# Effective electron mass and minimum direct gap across crystals of three elements

Below are effective electron mass and minimum direct gap of 16 crystals of three elements. None of the values is measured. They were computed in GPAW 26.7.0 with PBE+D3(BJ). These calculations start from structures relaxed with PBE.

```
crystal   structure  electron mass (mₑ)  minimum direct gap (eV)
MgSO4          Cmcm                 0.5                    5.430
AlPO4        P6_3mc                 0.6                    5.356
SrBrF        P4/nmm                 0.3                    4.991
Rb2BrF       P4/mbm                 0.4                    3.588
ZnSiO3          R32                 0.3                    3.386
Mg3ZnO4        Cmmm                 0.3                    3.237
Au2BrCl      I4_1md                 0.8                    2.009
Mg4Te3Se       P3m1                 0.2                    1.972
Cs2PbCl6      Fm-3m                 0.6                    1.431
Ga3InO6          Cm                 0.2                    1.323
MgZn3Te4         Cm                 0.1                    1.183
AlGa3S6          Cm                 0.2                    1.143
Be3HgS4        P3m1                 0.3                    1.065
Lu2ZnS4      spinel                 0.2                    0.698
Zn4Te3Se       P3m1                 0.1                    0.600
Cd3HgS4        P3m1                 0.1                    0.562
```

The trend is positive. A larger minimum direct gap usually comes with a larger effective electron mass. Compare SrBrF with Cs2PbCl6. The minimum direct gap of SrBrF is larger, at 4.991 eV against 1.431 eV. The effective electron mass of SrBrF is smaller, at 0.3 mₑ against 0.6 mₑ. This breaks the trend. The tendency also breaks for Mg4Te3Se and Be3HgS4. Mg4Te3Se leads in minimum direct gap with 1.972 eV to 1.065 eV. Its effective electron mass of 0.2 mₑ is nonetheless smaller than the 0.3 mₑ found for Be3HgS4. At the top of the minimum direct gap range is MgSO4, with 5.430 eV. At the bottom is Cd3HgS4, with 0.562 eV.